The following table contains formation energy and band gap for 14 crystals of space group C2/c. The values were calculated with GPAW 26.7.0 at the PBEsol level. The mean atomic mass given in the table is derived from the formula, not from the calculations.

\begin{tabular}{lrrr}
\hline
crystal & formation energy (eV/atom) & band gap (eV) & mean atomic mass (u) \\
\hline
NaScSi2O6 & -2.9297 & 5.07 & 22 \\
VPO5 & -2.1762 & 1.26 & 23 \\
Na3ClF2 & -2.3471 & 4.91 & 24 \\
LuScTi2O7 & -3.3375 & 3.56 & 39 \\
Sr2ScNbO6 & -3.2255 & 3.02 & 41 \\
CaSn2O5 & -2.0128 & 1.64 & 45 \\
TaP4 & -0.3848 & 0.00 & 61 \\
ZrSiGe & -0.6523 & 0.00 & 64 \\
LaBiO4 & -2.0475 & 1.01 & 69 \\
Cu2PbO2 & -0.6749 & 0.44 & 73 \\
InAuS3 & -0.2428 & 0.40 & 82 \\
Rb3Bi2 & -0.3273 & 0.00 & 135 \\
Pb3TeSe2 & -0.4621 & 0.25 & 151 \\
CuAu2 & -0.0131 & 0.00 & 152 \\
\hline
\end{tabular}

Where the formation energy is higher, the band gap is, as a rule, smaller. An exception is formed by InAuS3 and ZrSiGe: the formation energy of InAuS3 (-0.2428 eV/atom) is higher than that of ZrSiGe (-0.6523 eV/atom), yet its band gap (0.40 eV) is larger than that of ZrSiGe (0.00 eV). NaScSi2O6 and LuScTi2O7 also depart from the tendency. Although a higher formation energy is found for NaScSi2O6 (-2.9297 eV/atom against -3.3375 eV/atom), its band gap is larger, with 5.07 eV against 3.56 eV for LuScTi2O7. Averaged over the 3 crystals that contain scandium, the band gap is 3.88 eV. For the other crystals the average is 0.90 eV.